### Computed mean nearest-neighbour distance, density and band gap of crystals of space group R-3m that contain phosphorus

I calculated mean nearest-neighbour distance, density and band gap for 8 crystals of space group R-3m that contain phosphorus with LDA, using GPAW 26.7.0. The results are collected in the table below. I derived the mean atomic mass from each formula. It is not a calculated result.

| crystal | mean atomic mass (u) | mean nearest-neighbour distance (Å) | density (g/cm³) | band gap (eV) |
|---|---|---|---|---|
| Ca2P | 37.04 | 2.78 | 1.917 | 0.00 |
| GaP | 50.35 | 2.28 | 4.163 | 0.66 |
| P | 30.97 | 2.30 | 3.427 | 0.00 |
| Mg2PI | 51.62 | 2.70 | 3.821 | 0.75 |
| As3P | 63.93 | 2.41 | 5.466 | 0.00 |
| Sr2PI | 83.28 | 3.08 | 4.304 | 1.31 |
| Ba2PI | 108.13 | 3.26 | 4.765 | 0.97 |
| Ca2PI | 59.51 | 2.92 | 3.596 | 1.34 |

Down the group, the band gap does not move steadily in either direction: Mg2PI 0.75 eV, Ca2PI 1.34 eV, Sr2PI 1.31 eV, Ba2PI 0.97 eV. The band gap and the mean nearest-neighbour distance tend to rise together: a larger band gap usually comes with a larger mean nearest-neighbour distance. An exception is GaP: its band gap (0.66 eV) is larger than that of Ca2P (0.00 eV), yet its mean nearest-neighbour distance (2.28 Å) is smaller than that of Ca2P (2.78 Å). Likewise, Ca2PI does not follow the tendency when compared with Ba2PI. With 1.34 eV it has the larger band gap (against 0.97 eV for Ba2PI), while its mean nearest-neighbour distance is smaller than that of Ba2PI, at 2.92 Å versus 3.26 Å. I separated the 4 crystals that contain iodine from the rest. Their mean band gap is 1.09 eV, that of the rest 0.17 eV.